### Volume per atom, Young's modulus, minimum optical phonon frequency and lattice parameter c in a set of crystals of space group Amm2

The following table covers 9 crystals of space group Amm2. Their volume per atom, Young's modulus, minimum optical phonon frequency and lattice parameter c are not measured values but results of LDA calculations that I carried out with CP2K.

| crystal | volume per atom (Å³) | Young's modulus (GPa) | min. optical phonon at Γ (cm⁻¹) | c (Å) |
|---|---|---|---|---|
| In2IBr | 31.475 | 29.02 | 14.3 | 12.080 |
| GaIn3BiAs3 | 28.387 | 59.88 | 21.5 | 12.299 |
| GaIn3SbAs3 | 27.769 | 70.90 | 28.5 | 12.116 |
| AlGaIn2Sb3As | 29.223 | 71.13 | 34.4 | 12.341 |
| Ca2InSb | 28.143 | 61.85 | 45.1 | 11.465 |
| Al4SbAs3 | 23.781 | 99.67 | 56.3 | 11.473 |
| Ca2CdSb | 27.840 | 68.98 | 69.1 | 11.444 |
| Al4As3P | 21.719 | 111.84 | 74.1 | 11.152 |
| Ca2AlSb | 26.790 | 69.00 | 85.9 | 11.268 |

At 111.84 GPa, the Young's modulus of Al4As3P is the highest in the set. The lowest Young's modulus belongs to In2IBr, with 29.02 GPa. Crystals with a larger volume per atom mostly have a lower Young's modulus. AlGaIn2Sb3As does not fit this tendency: its volume per atom is larger than that of Ca2CdSb (29.223 Å³ against 27.840 Å³), yet its Young's modulus is higher (71.13 GPa against 68.98 GPa).

LDA generally gives slightly smaller volumes than measured, and hence slightly higher densities.